Change in volume per atom and distance to the site's neighbours of silver-doped crystals

The table lists the change in volume per atom and distance to the site's neighbours of 15 silver-doped crystals, calculated with r2SCAN in the unnamed plane-wave code.

\begin{tabular}{lrrrr}
\hline
crystal & crystal structure & defect & change in volume (\%) & mean distance to neighbours (Å) \\
\hline
Y & fcc & Ag-doped, cell of 27 atoms & -2.28 & 3.53 \\
Bi & R-3m & Ag-doped, cell of 32 atoms & -2.26 & 3.19 \\
Zn7CdS8 & P3m1 & Ag-doped, cell of 64 atoms & -0.42 & 2.47 \\
Cu3Pt & Cu3Au type & Ag-doped, cell of 32 atoms & 0.40 & 2.63 \\
Al6Ni3PtRu2 & P4/mmm & Ag-doped, cell of 48 atoms & 0.60 & 2.78 \\
HfN & rock salt & Ag-doped, cell of 54 atoms & 0.60 & 2.40 \\
PtSi & Pnma & Ag-doped, cell of 32 atoms & 0.71 & 2.71 \\
InCuSe2 & I-42d & Ag-doped, cell of 40 atoms & 1.33 & 2.63 \\
Mg2GeO4 & spinel & Ag-doped, cell of 56 atoms & 1.51 & 2.23 \\
MoP2 & Cmc2\_1 & Ag-doped, cell of 36 atoms & 1.53 & 2.61 \\
Al2O3 & R-3c & Ag-doped, cell of 70 atoms & 1.61 & 2.10 \\
SrCuO2 & P4/mmm & Ag-doped, cell of 32 atoms & 1.68 & 2.10 \\
ZnGa2S4 & P-42m & Ag-doped, cell of 28 atoms & 1.76 & 2.47 \\
LiNbO3 & R3c & Ag-doped, cell of 40 atoms & 3.07 & 2.45 \\
GeO2 & P4\_2/mnm & Ag-doped, cell of 24 atoms & 3.33 & 2.02 \\
\hline
\end{tabular}

In general, the change in volume per atom is smaller where the distance to the site's neighbours is larger. Although the distance to the site's neighbours of Ag-doped PtSi (2.71 Å) is larger than that of Ag-doped Zn7CdS8 (2.47 Å), the change in volume per atom of Ag-doped PtSi (0.71 %) is larger than that of Ag-doped Zn7CdS8 (-0.42 %).